This report covers 19 crystals of space group Pmm2. Their mean nearest-neighbour distance and formation energy were obtained from PET-MAD-S 1.6+D3(BJ) calculations carried out in UPET and are given in the following table. The mean atomic mass is included for reference. It is obtained from the formula and does not depend on the calculations.

```
crystal       mean nearest-neighbour distance (Å)  formation energy (eV/atom)  mean atomic mass (u)
YScAl2N4                                   2.0873                      −1.682                    30
YSc3Ga2N6                                  2.1702                      −1.502                    37
Mg4Te2SeS                                  2.5751                      −1.297                    58
Mg3CdTe2SeS                                2.5814                      −1.130                    69
YAl2InN4                                   2.0975                      −1.101                    39
SrPbAsBr                                   2.8542                      −1.007                   112
Mo2SeS3                                    2.4227                      −0.991                    61
Sc2AlGaIn2N6                               2.1347                      −0.985                    42
WMo3Se2S6                                  2.4221                      −0.973                    68
Mg2Cd2Te2SeS                               2.5985                      −0.972                    80
Be2Cd2SeS3                                 2.2951                      −0.930                    52
SrPbAsI                                    2.9322                      −0.861                   124
Ti2PdPtSiGe                                2.5278                      −0.817                    83
Cd2Hg2SeS3                                 2.5572                      −0.540                   100
AlB7P4N4                                   1.5898                      −0.486                    18
B4P3N                                      1.7770                      −0.423                    19
GaB7P4N4                                   1.5898                      −0.403                    20
Ga6Sb2As3P                                 2.4785                      −0.350                    76
B4Sb3N                                     1.9195                       0.478                    53
```

A larger mean nearest-neighbour distance is, for the most part, accompanied by a higher mean atomic mass. One departure from the trend concerns YSc3Ga2N6 and B4Sb3N. With a mean nearest-neighbour distance of 2.1702 Å, YSc3Ga2N6 lies above B4Sb3N at 1.9195 Å, but its mean atomic mass, 37 u, is lower than that of B4Sb3N, 53 u.